Crystals of space group Fm-3m that contain bromine: density, lattice parameter a and band gap

The table below lists the calculated density, lattice parameter a and band gap of 12 crystals of space group Fm-3m that contain bromine, obtained with r2SCAN in the unnamed plane-wave code. Only the mean atomic mass was obtained without calculation, simply from the formula.

```
crystal	mean atomic mass (u)	density (g/cm³)	a (Å)	band gap (eV)
Cs2InAuBr6	105.7	5.2	11.06	0.0
Cs2WBr6	103.2	4.9	10.77	0.0
Tl2OsBr6	119.8	6.5	10.30	0.0
Cs2OsBr6	103.9	5.0	10.77	0.0
K2OsBr6	83.1	4.5	10.35	0.0
Na2OsBr6	79.5	4.5	10.19	0.0
Rb2OsBr6	93.4	4.8	10.50	0.0
Cs2AlCuBr6	83.6	4.7	10.55	0.5
Cs2InAgBr6	96.8	4.7	11.07	0.8
Cs2SnBr6	96.0	4.3	10.98	1.8
Cs2ZrBr6	92.9	4.2	10.99	3.2
Cs2LiLaBr6	89.1	4.1	11.32	4.4
```

Of all entries, Cs2LiLaBr6 shows the largest lattice parameter a (11.32 Å), while Na2OsBr6 shows the smallest (10.19 Å). As a rule, though not without exceptions, a larger band gap goes together with a larger lattice parameter a in this table. Cs2AlCuBr6 runs against this trend. Its band gap is larger than that of Cs2InAuBr6 (0.5 eV against 0.0 eV), yet its lattice parameter a is smaller (10.55 Å against 11.06 Å).